Minimum direct gap and electron affinity across films that contain oxygen

The table lists 6 films that contain oxygen with their minimum direct gap and electron affinity. All values come from vdW-DF-cx calculations run in VASP 6.6.1. All structures had already been relaxed with PBEsol. The values here were calculated on those structures.

```
crystal,crystal structure,film,minimum direct gap (eV),electron affinity (eV)
SiO2(100),rutile,8.4 Å,4.779,4.025
TiO2(10-11),P3_221,7.8 Å,3.547,4.545
SiGeO4(010),P2_1/c,8.6 Å,3.060,5.510
ZrTiO4(010),P2/c,11.0 Å,2.751,3.122
ZrO2(100),P4_2/nmc,5.4 Å,2.509,2.325
SnO2(001),rutile,9.6 Å,0.631,6.041
```

Sorting by electron affinity does not sort the minimum direct gap. The two look unrelated in this set of crystals.